Data set of crystals of three elements with maximum atomic orbital moment and net spin moment per atom

The data set covers 12 crystals of three elements. For each of them it gives the maximum atomic orbital moment and net spin moment per atom, calculated with PBEsol+SOC using VASP 6.6.1. Before these calculations, the crystal structures had been relaxed with r2SCAN.

```
crystal	max. orbital moment of an atom (μB)	net moment per atom (μB)
BaNi4O8 (R-3m)	0.081	0.150
CoPtCl6 (R-3)	0.110	0.373
CrBiO3 (R3c)	0.039	0.000
TiNbCo4 (F-43m)	0.025	0.230
NbCo6Mo (P4/mmm)	0.053	0.455
Fe2RuSn (F-43m)	0.069	1.305
FeCo2Ge (Heusler)	0.071	1.365
Ti3CrN4 (Pm-3m)	0.026	0.298
MnBeSe2 (P-4m2)	0.008	1.250
Cu6SiO8 (F-43m)	0.068	0.338
Ti3WO8 (Immm)	0.084	0.087
MnCo2Ge (Heusler)	0.028	1.249
```

Sorting the entries by maximum atomic orbital moment does not put them in any recognisable order of net spin moment per atom. At the top end of the maximum atomic orbital moment range stands CoPtCl6 with 0.110 μB. The bottom end is MnBeSe2 with 0.008 μB. A close match in maximum atomic orbital moment does not mean a close match in net spin moment per atom. Fe2RuSn has 0.069 μB and Cu6SiO8 0.068 μB, yet the net spin moment per atom is 1.305 μB for the one and 0.338 μB for the other.